Calculated ionisation energy, minimum direct gap, surface energy and mean nearest-neighbour distance for films with (11-20) faces that contain phosphorus

Calculated values of ionisation energy, minimum direct gap, surface energy and mean nearest-neighbour distance for 9 films with (11-20) faces that contain phosphorus follow. Method: PBEsol, program: GPAW.

| crystal | crystal structure | film | ionisation energy (eV) | minimum direct gap (eV) | surface energy (J/m²) | mean nearest-neighbour distance (Å) |
|---|---|---|---|---|---|---|
| K4HgP2(11-20) | R-3m | 5.6 Å | 2.1 | 0.6 | 0.3 | 2.827 |
| Al3AsPN(11-20) | P3m1 | 5.5 Å | 5.2 | 0.6 | 0.7 | 2.116 |
| B3AsP2(11-20) | P3m1 | 9.8 Å | 5.4 | 0.7 | 1.9 | 1.944 |
| In3As2P(11-20) | P3m1 | 6.4 Å | 5.0 | 0.8 | 0.6 | 2.578 |
| B2PN(11-20) | P3m1 | 5.8 Å | 5.3 | 1.0 | -0.2 | 1.568 |
| InP(11-20) | wurtzite | 8.3 Å | 5.4 | 1.5 | 0.6 | 2.509 |
| In2AsP(11-20) | R3m | 4.2 Å | 5.2 | 1.7 | 0.5 | 2.516 |
| AlP(11-20) | wurtzite | 7.7 Å | 5.9 | 1.8 | 0.9 | 2.328 |
| AlInP2(11-20) | P3m1 | 8.0 Å | 5.6 | 1.9 | 0.7 | 2.386 |

For the remaining entries the mean minimum direct gap is 0.9 eV, against 1.5 eV for the 4 that contain indium. The minimum direct gap and the ionisation energy tend to increase together across the table. Counterexample: In2AsP(11-20), minimum direct gap 1.7 eV, ionisation energy 5.2 eV, against B3AsP2(11-20), minimum direct gap 0.7 eV, ionisation energy 5.4 eV. The minimum direct gap is larger for In2AsP(11-20), the ionisation energy lower.